# Point defects in crystals that contain gold: gap between filled and empty levels, maximum shift of a host atom and defect formation energy

Listed here are 9 point defects in crystals that contain gold with their gap between filled and empty levels, maximum shift of a host atom and defect formation energy, calculated with PBE in VASP 6.6.1.

| crystal | crystal structure | defect | gap between filled and empty levels (eV) | max. shift of a host atom (Å) | defect formation energy (eV) |
|---|---|---|---|---|---|
| CrAuO2 | R-3m | Cr-on-Au antisite, cell of 28 atoms | 0.124 | 0.072 | -0.7 |
| Rb3K3Au2O2 | P-4m2 | K-on-Rb antisite (site 1 of 2), cell of 30 atoms | 0.230 | 0.079 | -0.1 |
| YMgAuPb | I-4m2 | Mg-on-Pb antisite, −1% biaxial strain in the (001) plane, cell of 32 atoms | 0.000 | 0.295 | 0.0 |
| CrAuS2 | R-3m | Au vacancy, cell of 27 atoms | 0.000 | 0.086 | 0.6 |
| CuAuO | Cmme | Cu interstitial, cell of 25 atoms | 0.000 | 0.875 | 1.5 |
| InAuSe2 | – | Au-on-Se antisite (4-fold site), sheet, cell of 36 atoms | 0.000 | 0.247 | 2.1 |
| LiAuS | Fddd | Li vacancy, cell of 23 atoms | 0.000 | 0.201 | 2.7 |
| ScInAu2O4 | P-3m1 | O vacancy (next to 1 Au and 3 Sc), cell of 31 atoms | 0.532 | 0.920 | 3.5 |
| AuAsO4 | C2/c | Au vacancy, cell of 35 atoms | 0.000 | 0.535 | 4.9 |

Of all entries, the O vacancy in ScInAu2O4 has the largest maximum shift of a host atom (0.920 Å). The Cr-on-Au antisite in CrAuO2 has the smallest (0.072 Å). In general, a higher defect formation energy goes with a larger maximum shift of a host atom, with some exceptions. The tendency does not hold for the Li vacancy in LiAuS and the Mg-on-Pb antisite in YMgAuPb. Although the defect formation energy of the Li vacancy in LiAuS is higher (2.7 eV against 0.0 eV), its maximum shift of a host atom is smaller (0.201 Å against 0.295 Å). For the 5 crystals that contain oxygen, the mean maximum shift of a host atom is 0.496 Å, against 0.207 Å for the rest.

All defects are neutral, and their energies refer to exchange of atoms with the pure elements.